Calculations with GLLB-SC in GPAW supplied the minimum direct gaps shown for the 14 crystals that contain arsenic in this table. Structural relaxation was done separately, with PBEsol, prior to the calculations reported here. Mean atomic masses are listed for reference. They follow from the formulas rather than from the calculations.

| crystal | minimum direct gap (eV) | mean atomic mass (u) |
|---|---|---|
| Al3AsP2 (P3m1) | 3.54 | 36.3 |
| BaSrAsI (R3m) | 2.94 | 106.7 |
| K3As (P6_3/mmc) | 2.17 | 48.1 |
| Ga3AsP2 (P-4m2) | 2.22 | 57.7 |
| MgCd2AsP (P3m1) | 0.96 | 71.0 |
| AlAs (wurtzite) | 3.11 | 51.0 |
| AlInAsP (Pm) | 1.95 | 61.9 |
| Al3Tl3SbAs2P3 (P31m) | 0.36 | 88.2 |
| RuAs2 (Pnnm) | 1.14 | 83.6 |
| B6As (R-3m) | 3.81 | 20.0 |
| Mg2AsI (R3m) | 2.25 | 62.6 |
| Al2In2BAs5 (Cm) | 0.79 | 66.9 |
| Ca3In2As4 (Pnnm) | 0.80 | 72.2 |
| Ga2InAsP2 (Imm2) | 1.47 | 65.2 |

No crystal here exceeds B6As in minimum direct gap, and none falls below Al3Tl3SbAs2P3, whose value of 0.36 eV compares with 3.81 eV for B6As. Sorting the table by mean atomic mass shows the minimum direct gap changing in the opposite direction in most cases, if not in all. Among the crystals that break the pattern are BaSrAsI and Al2In2BAs5, where a higher mean atomic mass for BaSrAsI (106.7 u against 66.9 u) goes with a larger minimum direct gap (2.94 eV against 0.79 eV). Separating out the 4 crystals that contain indium gives a mean minimum direct gap of 1.25 eV for that group and 2.25 eV for the remainder.